The table covers 12 crystals that contain caesium. Its columns give the band gaps, computed with LDA in SIESTA. Bear in mind that the mean atomic mass is not a computed value. The formula fixes it.

| crystal | band gap (eV) | mean atomic mass (u) |
|---|---|---|
| CsBi2 (cubic Laves) | 0.00 | 183.6 |
| CsPbI3 (cubic perovskite) | 1.02 | 144.2 |
| Cs2CdPbBr6 (Pmm2) | 0.55 | 106.5 |
| Cs2AgBiBr6 (Fm-3m) | 1.00 | 106.2 |
| Cs3Rb3Au2Ge8 (Pmm2) | 0.70 | 101.9 |
| CsCl (CsCl type) | 5.26 | 84.2 |
| CsRbW4S12 (F-43m) | 0.00 | 74.4 |
| CsTiSeO (Pmm2) | 0.00 | 68.9 |
| Cs2FeCl4 (I4/mmm) | 0.00 | 66.2 |
| CsRbInAgCl6 (F-43m) | 0.62 | 65.4 |
| Cs2TaNbO6 (P4/mmm) | 1.23 | 63.6 |
| CsMn2P2 (I4/mmm) | 0.00 | 60.9 |

For the 3 crystals that contain chlorine, the band gap averages 1.96 eV. For all the others it averages 0.50 eV. Knowing the mean atomic mass of a crystal here does not help to guess its band gap. Measured band gaps are usually larger than those calculated with LDA.